Survey of volume per atom and density across crystals of space group Pnma

For 10 crystals of space group Pnma, the volume per atom and density were calculated with SevenNet-l3i5 using SevenNet 0.13.0, and the results are collected in the table below. The column for mean atomic mass follows from each formula alone and is independent of the calculations.

| crystal | volume per atom (Å³) | density (g/cm³) | mean atomic mass (u) |
|---|---|---|---|
| AlCo | 12.18 | 5.86 | 42.96 |
| SrRuO3 | 12.60 | 6.24 | 47.34 |
| NiGe | 13.59 | 8.02 | 65.66 |
| VS | 13.61 | 5.06 | 41.50 |
| SrMgO2 | 13.68 | 4.37 | 35.98 |
| PdGe | 16.72 | 8.89 | 89.53 |
| PtGe | 16.94 | 13.12 | 133.86 |
| HfSi | 17.16 | 9.99 | 103.29 |
| TiSe | 17.70 | 5.95 | 63.42 |
| LaSi | 25.65 | 5.41 | 83.50 |

The density ranges from 4.37 g/cm³ for SrMgO2 up to 13.12 g/cm³ for PtGe. Taken as a whole, the table suggests that a higher density usually accompanies a higher mean atomic mass. LaSi and SrRuO3 illustrate an exception: the mean atomic mass of LaSi (83.50 u) is higher than that of SrRuO3 (47.34 u), but the density of LaSi (5.41 g/cm³) is lower than that of SrRuO3 (6.24 g/cm³). The lower density of LaSi compared with SrRuO3, despite its heavier atoms, is explained by its volume per atom: 25.65 Å³, as opposed to 12.60 Å³. In the series NiGe 8.02 g/cm³, PdGe 8.89 g/cm³, PtGe 13.12 g/cm³, where one element is swapped for the next one down its group, every step brings a rise in the density. Averaged over the 3 crystals that contain germanium, the density is 10.01 g/cm³. For the remaining crystals the average is 6.13 g/cm³.